## Computed distance to the site's neighbours and change in volume per atom across selenium-doped crystals

Below are 15 selenium-doped crystals. For each, the table gives distance to the site's neighbours and change in volume per atom, calculated with PBE in the unnamed plane-wave code.

```
crystal      crystal structure                      defect  mean distance to neighbours (Å)  change in volume (%)
GaInBAs3                  P3m1  Se-doped, cell of 24 atoms                            2.808                 5.863
In3AsP2                   P3m1  Se-doped, cell of 24 atoms                            2.777                 2.625
Ga2AsP                      C2  Se-doped, cell of 36 atoms                            2.577                 2.120
Na4Li2MnCl8             I4/mmm  Se-doped, cell of 30 atoms                            2.782                 1.999
AlInBiAs                   R3m  Se-doped, cell of 28 atoms                            2.771                 1.461
Ga7Sb3As4                   R3  Se-doped, cell of 28 atoms                            2.625                 1.286
Ga4Bi3As                  Amm2  Se-doped, cell of 32 atoms                            2.722                 1.262
In3Sb2As                  Imm2  Se-doped, cell of 30 atoms                            2.828                 1.133
AlGa2P3                   Imm2  Se-doped, cell of 30 atoms                            2.562                 1.095
Al2SbAs                     Cm  Se-doped, cell of 24 atoms                            2.649                 0.988
Al3AsP2                   P3m1  Se-doped, cell of 48 atoms                            2.552                 0.588
Ga2SbAs                  P-4m2  Se-doped, cell of 32 atoms                            2.623                -0.171
In3SbAs2                    Pm  Se-doped, cell of 24 atoms                            2.814                -0.246
Al5BiSb4                 I-4m2  Se-doped, cell of 50 atoms                            2.634                -0.398
AlIn4Sb3N2                 R3m  Se-doped, cell of 30 atoms                            2.740                -0.590
```

Compare the two ends. Se-doped In3Sb2As shows the largest distance to the site's neighbours, 2.828 Å. Se-doped Al3AsP2 shows the smallest distance to the site's neighbours, 2.552 Å. Distance to the site's neighbours and change in volume per atom do not follow each other in any clear way in this set.